This table gives density and volume per atom for 13 crystals of space group Pmmm. None of these values are measured. They come from PBE calculations carried out in the unnamed plane-wave code. The mean atomic mass is included for reference. It is fixed by the formula, not computed.

```
crystal   density (g/cm³)  mean atomic mass (u)  volume per atom (Å³)
TiTe2                5.46                 101.0                 30.73
CdSe                 5.19                  95.7                 30.63
Zr2Pd2Se             5.30                  94.9                 29.72
Ga3Sb                5.03                  82.7                 27.30
RbP2                 3.37                  49.1                 24.23
Y3F2                 4.33                  60.9                 23.38
Hg2O                12.68                 139.1                 18.21
ZrB2                 4.19                  37.6                 14.90
AlCo4                5.92                  52.5                 14.74
Ti2H                 3.99                  32.2                 13.41
MgCd5O6              7.28                  56.9                 12.97
AlNi3                7.38                  50.8                 11.42
BN                   3.27                  12.4                  6.31
```

The mean atomic mass and the volume per atom tend to go together in this table: a higher mean atomic mass usually comes with a larger volume per atom. Hg2O and Zr2Pd2Se go against this trend. Hg2O has the higher mean atomic mass of the two (139.1 u against 94.9 u), yet its volume per atom (18.21 Å³) is smaller than that of Zr2Pd2Se (29.72 Å³).